Films that contain nitrogen: calculated surface energy, electron affinity, band gap and ionisation energy

The table lists the surface energy, electron affinity, band gap and ionisation energy of 10 films that contain nitrogen. We calculate all values with r2SCAN in VASP.

```
crystal        crystal structure    film  surface energy (J/m²)  electron affinity (eV)  band gap (eV)  ionisation energy (eV)
ScAlN2(010)               Pna2_1   3.4 Å                   1.73                   1.983           2.49                   4.471
ScGaN2(11-20)               P3m1  10.1 Å                   1.45                   2.202           2.26                   4.464
AlBPN(11-20)                P3m1   6.3 Å                   1.41                   3.188           2.26                   5.445
TaNO(001)                   C2/m  12.8 Å                   1.23                   4.223           2.06                   6.284
GaAlN2(010)                   Cm   4.7 Å                   2.34                   3.613           2.03                   5.639
YWN3(001)                   C2/c  11.6 Å                   1.73                   3.823           1.93                   5.753
AlGa2N3(100)              Cmc2_1   4.7 Å                   2.10                   3.848           1.85                   5.697
MgSiN2(11-20)               R-3m   7.1 Å                   2.62                   2.507           1.76                   4.268
GaB2N3(100)                 Imm2   4.1 Å                   2.03                   4.412           1.41                   5.826
Sc5GaN6(010)                C2/m  14.1 Å                   2.83                   2.640           0.91                   3.551
```

Sc5GaN6(010) has the highest surface energy in the table (2.83 J/m²), and TaNO(001) has the lowest surface energy (1.23 J/m²). A higher surface energy mostly goes with a smaller band gap in this set. One exception is ScAlN2(010): its surface energy is higher than that of TaNO(001) (1.73 J/m² against 1.23 J/m²), yet its band gap is larger (2.49 eV against 2.06 eV).